## Crystals of space group R3m that contain oxygen: bulk modulus, shear modulus, elastic constant C11 and maximum zone-centre phonon frequency without LO shift

The bulk modulus, shear modulus, elastic constant C11 and maximum zone-centre phonon frequency without LO shift given here for 16 crystals of space group R3m that contain oxygen are computed values. They come from PBEsol calculations carried out with Quantum ESPRESSO.

```
crystal   bulk modulus (GPa)  shear modulus (GPa)  C11 (GPa)  max. phonon at Γ, no LO shift (cm⁻¹)
CsNO3                  12.66                  4.8       27.9                               1357.95
ScZnInO4              154.98                 53.2      247.4                                617.62
KClO3                  16.65                 10.7       40.8                                933.67
CsClO3                 15.59                  8.4       33.5                                926.42
InAsO3                 82.37                 22.8      155.8                                733.01
HfGeO3                126.91                 48.0      248.4                                651.83
MgAlInO4              164.76                 66.8      252.4                                703.90
Sc2CdO4               152.00                 34.3      219.4                                607.58
ScInO3                165.59                 58.0      267.2                                597.08
MgScGaO4              166.09                 67.8      264.1                                664.31
ScZnAlO4              164.56                 32.0      231.9                                767.88
LiCoSeO                52.62                 19.8      172.5                                396.17
HfSnO3                131.41                 56.7      246.8                                595.20
AlInO3                197.29                 88.5      304.6                                647.04
Sc2ZnO4               163.13                 57.5      265.9                                660.17
YAsO3                  73.00                 21.4      148.9                                724.45
```

In this table, bulk modulus and shear modulus mostly rise together. A few crystals may depart from this. ScZnAlO4 and HfSnO3 run against this trend. ScZnAlO4 has the higher bulk modulus (164.56 GPa against 131.41 GPa). Yet its shear modulus is lower, at 32.0 GPa against 56.7 GPa. Of the crystals listed, 3 contain aluminium. These have a mean bulk modulus of 175.54 GPa, compared with 101.00 GPa for the remainder.